### Values of formation energy and density for crystals of space group P3m1

With PBEsol in VASP, the formation energy and density were calculated for 7 crystals of space group P3m1, and the table collects the results. The mean atomic mass comes from the formula, not from the calculations.

\begin{tabular}{lrrr}
\hline
crystal & formation energy (eV/atom) & density (g/cm³) & mean atomic mass (u) \\
\hline
Hf4TiNbN6 & -1.846 & 11.95 & 78 \\
Mg6TeSeS4 & -1.250 & 2.69 & 40 \\
Mg3Hg5SeS7 & -0.631 & 5.78 & 86 \\
CuAgI2 & -0.303 & 5.97 & 106 \\
Ga2NiAu & -0.059 & 10.95 & 99 \\
Fe2PdPt & 0.021 & 12.76 & 103 \\
Sn7C & 0.480 & 5.88 & 105 \\
\hline
\end{tabular}

Of the crystals listed, Sn7C has the highest formation energy, at 0.480 eV/atom, and Hf4TiNbN6 the lowest formation energy, at −1.846 eV/atom. On the whole, the formation energy rises with the mean atomic mass, though not in every case. An exception is CuAgI2: its mean atomic mass is higher than that of Fe2PdPt (106 u against 103 u), yet its formation energy is lower (−0.303 eV/atom against 0.021 eV/atom).